## Bulk modulus, mean nearest-neighbour distance and transverse speed of sound for a set of crystals of two elements

The bulk modulus, mean nearest-neighbour distance and transverse speed of sound of 7 crystals of two elements were obtained from SevenNet-l3i5 calculations run in SevenNet, and the results are tabulated here.

| crystal | bulk modulus (GPa) | mean nearest-neighbour distance (Å) | transverse speed of sound (km/s) |
|---|---|---|---|
| ZrO2 (P2_1/c) | 174.41 | 2.112 | 3.786 |
| TiF2 (fluorite) | 128.72 | 2.247 | 3.150 |
| CoCu (Cmmm) | 202.94 | 2.513 | 2.678 |
| GdP (rock salt) | 86.38 | 2.864 | 2.578 |
| TaW (Cmmm) | 251.46 | 2.790 | 1.823 |
| AgPt (P4/mmm) | 154.19 | 2.812 | 1.597 |
| AlPt2 (P6_3/mmc) | 198.25 | 2.593 | 1.330 |

Of the crystals in the table, TaW had the highest bulk modulus, at 251.46 GPa, and GdP the lowest, at 86.38 GPa. The mean nearest-neighbour distance and the bulk modulus appeared unrelated across the table. The mean nearest-neighbour distance of TaW, 2.790 Å, was close to that of AgPt, 2.812 Å. Their bulk moduli differed clearly, however: 251.46 GPa against 154.19 GPa.